Computed values of effective hole mass and band gap for crystals of space group I-4m2

The table below lists the effective hole mass and band gap of 10 crystals of space group I-4m2, all of which I calculated with LDA in SIESTA 5.4.2. The atomic positions and cell shapes come from a relaxation that I had done before with PBE.

```
crystal    hole mass (mₑ)  band gap (eV)
ZrTiSi2O8             2.1          2.373
Si4SnC5               0.5          1.068
ZrHfGe2O8             2.3          3.721
HfTiSi2O8             2.1          2.425
ZrHfSi2O8             2.2          4.462
HfSi2GeO8             1.9          1.046
HfSi2SnO8             2.2          2.276
Sc2InBN4              0.5          0.561
ZrSi2GeO8             1.9          0.953
Si4GeC5               0.5          1.340
```

As far as I can see, the effective hole mass tends to be larger where the band gap is larger, with some exceptions. For Si4GeC5 and ZrSi2GeO8, the relation is reversed. The band gap of Si4GeC5 is larger (1.340 eV against 0.953 eV), but its effective hole mass is smaller (0.5 mₑ against 1.9 mₑ).

The mean band gap is 2.786 eV among the 5 crystals that contain hafnium and 1.259 eV among those that do not. Of all the crystals in the table, ZrHfSi2O8 has the largest band gap (4.462 eV) and Sc2InBN4 the smallest (0.561 eV).